The table below collects the volume per atom and density for 14 crystals that contain silicon, computed with r2SCAN in the unnamed plane-wave code. Mean atomic mass is different: there is no calculation behind it, just the chemical formula.

| crystal | structure | mean atomic mass (u) | volume per atom (Å³) | density (g/cm³) |
|---|---|---|---|---|
| CrSiTe3 | R-3 | 92.6 | 29.3 | 5.24 |
| SiSn2 | fluorite | 88.5 | 25.7 | 5.71 |
| Si3Sn | P-4m2 | 50.7 | 23.4 | 3.60 |
| CdSiP2 | I-42d | 50.6 | 21.2 | 3.96 |
| Si3Ge | Pmm2 | 39.2 | 20.7 | 3.14 |
| Si3Ge | P3m1 | 39.2 | 20.7 | 3.15 |
| Zr3Si | P6_3/mmc | 75.4 | 19.9 | 6.29 |
| Si2Sn | cubic Laves | 58.3 | 18.5 | 5.24 |
| SiO2 | Pmma | 20.0 | 17.6 | 1.89 |
| Ta2Si | I4/mcm | 130.0 | 16.0 | 13.48 |
| NbSi2 | P6_222 | 49.7 | 14.6 | 5.67 |
| SiC | R-3m | 20.0 | 11.0 | 3.04 |
| FeSi | CsCl type | 42.0 | 10.1 | 6.87 |
| HfSi3O8 | Pmm2 | 32.6 | 9.7 | 5.56 |

If we look down the density column, Ta2Si has the highest density, 13.48 g/cm³, while SiO2 has the lowest density, 1.89 g/cm³. On the whole, mean atomic mass and density go up together, in the sense that crystals whose mean atomic mass is higher mostly have a higher density. Not every pair fits. With 92.6 u, CrSiTe3 has a higher mean atomic mass than FeSi (42.0 u), and still its density of 5.24 g/cm³ is lower than that of FeSi, 6.87 g/cm³. Because density is mean atomic mass over volume per atom, heavier atoms can be offset by more space. That is what happens for CrSiTe3: its volume per atom is 29.3 Å³, against 10.1 Å³ for FeSi, so it is the less dense of the two.